The table lists the minimum direct gaps of 17 crystals of space group Pnma, calculated with HSE06@PBE in GPAW 26.7.0. The geometries had been relaxed with a different method, r2SCAN+D3(BJ), prior to these calculations. The mean atomic mass was not a result of the calculations. It followed directly from the formula.

| crystal | minimum direct gap (eV) | mean atomic mass (u) |
|---|---|---|
| Sb2Se3 | 1.416 | 96 |
| Bi2Se3 | 1.521 | 131 |
| In2Se3 | 1.638 | 93 |
| MoSeS | 1.767 | 69 |
| BiTeBr | 1.773 | 139 |
| Sb2S3 | 1.951 | 68 |
| SbSeI | 2.095 | 109 |
| BiSeBr | 2.353 | 123 |
| SbSI | 2.428 | 94 |
| SbSBr | 2.571 | 78 |
| HgO | 2.634 | 108 |
| BiSBr | 2.820 | 107 |
| BiIO | 2.946 | 117 |
| BiBrO | 3.811 | 102 |
| BaI2 | 4.191 | 130 |
| MgGeO3 | 4.959 | 29 |
| AsPO4 | 6.511 | 28 |

AsPO4 had the largest minimum direct gap in the table (6.511 eV), and Sb2Se3 had the smallest minimum direct gap (1.416 eV). The minimum direct gap showed no clear dependence on mean atomic mass across the table.

For BiSBr 2.820 eV, BiSeBr 2.353 eV, BiTeBr 1.773 eV, in which one element moved down its group, the minimum direct gap went down at every step. The 5 crystals that contain oxygen had a mean minimum direct gap of 4.172 eV, the others one of 2.210 eV. A similar mean atomic mass did not mean a similar minimum direct gap: Bi2Se3 and BaI2 had 131 u and 130 u, yet 1.521 eV and 4.191 eV.